## Calculated Young's modulus and bulk modulus of crystals of space group P1

The table collects MACE-MPA-0 results from MACE for the Young's modulus and bulk modulus of 10 crystals of space group P1.

| crystal | Young's modulus (GPa) | bulk modulus (GPa) |
|---|---|---|
| Ru2Os2GeSn3 | 196.46 | 160 |
| CoCu2Ag2Rh3 | 138.35 | 146 |
| GaInSiGeO7 | 145.97 | 133 |
| LuGaAg2O4 | 109.71 | 122 |
| MgAg2SiS4 | 42.94 | 55 |
| AlGa2InSb4 | 59.40 | 47 |
| Cu2HgGeS4 | 39.45 | 42 |
| Rb8SiGeO8 | 19.42 | 33 |
| Cs4Na3LiSi2O8 | 27.75 | 29 |
| HfTi2Si3O12 | 45.64 | 24 |

Crystals with a higher Young's modulus tend to have a higher bulk modulus as well, although the trend is not strict. Compared with Cu2HgGeS4, HfTi2Si3O12 has a higher Young's modulus (45.64 GPa against 39.45 GPa) but a lower bulk modulus (24 GPa against 42 GPa), contrary to the trend. Ru2Os2GeSn3 has the highest Young's modulus in the table (196.46 GPa), and Rb8SiGeO8 has the lowest Young's modulus (19.42 GPa). Crystals that contain silicon, 5 in number, reach a mean Young's modulus of 56.34 GPa, while the others reach 108.67 GPa.